The table lists the Poisson's ratio, elastic constant C44 and density of 9 crystals that contain lead, all calculated with PET-MAD-S 1.6 in UPET 0.3.1.

| crystal | structure | Poisson's ratio | C44 (GPa) | density (g/cm³) |
|---|---|---|---|---|
| Si4GePb | P3m1 | 0.2588 | 33.8 | 4.6 |
| ZnPbP2 | P-4m2 | 0.2864 | 41.6 | 5.8 |
| Pb3Se2S | P-3m1 | 0.2953 | 38.3 | 7.9 |
| SiPbP2 | P3m1 | 0.2956 | 0.3 | 4.5 |
| PbSe | rock salt | 0.2998 | 12.1 | 8.0 |
| CaPb2P2 | P-3m1 | 0.3152 | 6.6 | 6.2 |
| CaZrAg2Pb2 | P-62m | 0.3388 | 35.5 | 8.9 |
| Pt5PbSb | P4/mmm | 0.4011 | 21.9 | 16.8 |
| Pb3C | P-4m2 | 0.4496 | 4.8 | 9.5 |

No crystal in the table had a density above that of Pt5PbSb, which was 16.8 g/cm³, or below that of SiPbP2, which was 4.5 g/cm³. In most cases, a higher density went with a higher Poisson's ratio. ZnPbP2 and SiPbP2 went against this. With a density of 5.8 g/cm³, ZnPbP2 exceeded SiPbP2, at 4.5 g/cm³, yet the Poisson's ratio of ZnPbP2 was 0.2864 and thus lower than the 0.2956 of SiPbP2. Averaged over the 3 crystals that contain phosphorus, the density was 5.5 g/cm³. For the rest it was 9.3 g/cm³.